Computed Debye temperature and formation energy for crystals of three elements

The table lists the Debye temperature and formation energy of 18 crystals of three elements. All values were calculated with PBEsol in Quantum ESPRESSO 7.5.

```
crystal      structure  elastic Debye temperature (K)  formation energy (eV/atom)
InB3P4           P-43m                         614.43                      0.0332
V2MoB6            R-3m                         994.75                     -0.6426
SnPb3F8          Pm-3m                         235.23                     -2.3133
VWSi4           P4/mmm                         680.01                     -0.4964
Al2CO             R-3m                         937.75                     -1.2939
Cs3RbI4          Pm-3m                          96.71                     -1.6879
Li4ICl3          Pm-3m                         320.86                     -1.6920
Ti2CN           P4/mmm                         980.95                     -1.4802
Zn3CdO4           R-3m                         436.59                     -1.2595
LiNbO3          P4/mbm                         702.58                     -2.5495
GaIn3N4          P-43m                         412.43                     -0.1466
CdPb2Se3         P-3m1                         193.55                     -0.5093
Ba2HF3             R3m                         281.49                     -3.0442
TiIrAs    half-Heusler                         327.93                     -0.8189
LiAl2Ir        Heusler                         410.69                     -0.7110
Sc4AsP3          Pm-3m                         506.23                     -1.5152
Ga3Sb2P           Imm2                         297.08                     -0.1817
ZrGeO4            Cmmm                         647.27                     -2.5402
```

The highest Debye temperature in the table is that of V2MoB6, 994.75 K. The lowest is that of Cs3RbI4, 96.71 K. Across the table, the formation energy does not predict the Debye temperature in any clear way.